Table of elastic constant C33, bulk modulus, Poisson's ratio and elastic constant C11 for crystals that contain nickel

Using UPET and PET-OMat-S, the elastic constant C33, bulk modulus, Poisson's ratio and elastic constant C11 were calculated for 12 crystals that contain nickel, as listed in the table below.

| crystal | C33 (GPa) | bulk modulus (GPa) | Poisson's ratio | C11 (GPa) |
|---|---|---|---|---|
| MnFe2Ni5Pt2 (P4mm) | 227.61 | 182.72 | 0.327 | 297 |
| HfNiRuSi2 (I-4m2) | 322.41 | 186.41 | 0.310 | 261 |
| MnFe7CoNi5 (P4mm) | 228.67 | 141.25 | 0.260 | 291 |
| Ni2Cu2Ru (I4/mmm) | 222.39 | 187.80 | 0.343 | 280 |
| CoNi2Cu2 (R-3m) | 315.04 | 173.39 | 0.313 | 305 |
| NiSe (P4_2/mmc) | 184.46 | 82.71 | 0.404 | 122 |
| CoNi2Ru (R-3m) | 382.44 | 215.26 | 0.292 | 388 |
| CoNi2Cu (R3m) | 339.77 | 187.42 | 0.309 | 331 |
| Mn2Ni (I4/mmm) | 228.60 | 112.31 | 0.281 | 203 |
| Ni2CuPt (P3m1) | 307.10 | 192.52 | 0.333 | 327 |
| Mn2FeNi (P4/mmm) | 181.88 | 80.19 | 0.010 | 165 |
| CoNi2Pt3 (P4/mmm) | 253.15 | 194.96 | 0.302 | 349 |

Crystals with a higher bulk modulus mostly have a higher elastic constant C11 as well. Ni2Cu2Ru does not fit this tendency. Its bulk modulus is higher than that of CoNi2Cu2 (187.80 GPa against 173.39 GPa), yet its elastic constant C11 is lower (280 GPa against 305 GPa).